# Calculated volume per atom, minimum direct gap and formation energy for crystals that contain aluminium

GPAW 26.7.0 was used with PBE to calculate volume per atom, minimum direct gap and formation energy. The calculations cover 13 crystals that contain aluminium. The table below gives the results. The column for mean atomic mass does not come from the calculations. It is derived from the formula of each crystal.

| crystal | structure | volume per atom (Å³) | minimum direct gap (eV) | mean atomic mass (u) | formation energy (eV/atom) |
|---|---|---|---|---|---|
| AlInP2 | R3m | 23.5 | 1.4 | 50.94 | -0.4193 |
| ScAlP2 | P3m1 | 23.5 | 1.8 | 33.47 | -0.7585 |
| Al3In2As5 | R3m | 25.8 | 0.5 | 68.52 | -0.3666 |
| Ba2TaAlO6 | Fm-3m | 13.1 | 3.6 | 57.86 | -2.9582 |
| AlCuS2 | I-42d | 18.9 | 1.6 | 38.66 | -0.8203 |
| MgZrAl2O6 | R32 | 9.7 | 3.7 | 26.55 | -2.9200 |
| Al5AgS8 | F-43m | 18.9 | 1.3 | 35.66 | -0.9613 |
| Al5InN6 | P3m1 | 11.5 | 1.4 | 27.81 | -1.0367 |
| AlGa2As3 | I-4m2 | 23.9 | 0.6 | 65.20 | -0.3894 |
| GaAlAs2 | C2 | 23.8 | 0.9 | 61.64 | -0.4148 |
| YAlO3 | C2/m | 12.1 | 4.0 | 32.78 | -3.1020 |
| AlGaCu2Se4 | I-4 | 22.6 | 0.4 | 67.46 | -0.5567 |
| AlBiO3 | R3c | 11.5 | 3.1 | 56.79 | -2.0305 |

Crystals with a higher formation energy mostly have a larger volume per atom as well. Compare Al5InN6 with Ba2TaAlO6. The formation energy is -1.0367 eV/atom for Al5InN6 and -2.9582 eV/atom for Ba2TaAlO6, so it is higher for Al5InN6. The volume per atom is 11.5 Å³ for Al5InN6 and 13.1 Å³ for Ba2TaAlO6, which is smaller for Al5InN6. Consider the 4 crystals that contain oxygen. Their volume per atom averages 11.6 Å³. The remaining crystals average 21.4 Å³.